Table of band gap, effective electron mass and effective hole mass for crystals that contain indium

The following table collects the calculated band gap, effective electron mass and effective hole mass of 6 crystals that contain indium. The calculations were carried out in CP2K at the PBE level.

| crystal | structure | band gap (eV) | electron mass (mₑ) | hole mass (mₑ) |
|---|---|---|---|---|
| GaIn2P3 | C222_1 | 0.688 | 0.054 | 0.172 |
| Ga5InN6 | Cm | 1.084 | 0.119 | 0.348 |
| Zn2In2O5 | P6_3/mmc | 0.660 | 0.125 | 2.547 |
| Ga2InBN4 | Pm | 1.223 | 0.194 | 0.381 |
| LuYIn2O6 | I-42m | 1.829 | 0.296 | 0.786 |
| YAl3InN5 | Imm2 | 1.376 | 0.435 | 0.430 |

With respect to the band gap, the extremes are LuYIn2O6 at 1.829 eV and Zn2In2O5 at 0.660 eV. A larger band gap goes, as a rule, with a larger effective electron mass. An exception is GaIn2P3 compared with Zn2In2O5. Although GaIn2P3 has the larger band gap, 0.688 eV against 0.660 eV, its effective electron mass of 0.054 mₑ is smaller than the 0.125 mₑ of Zn2In2O5.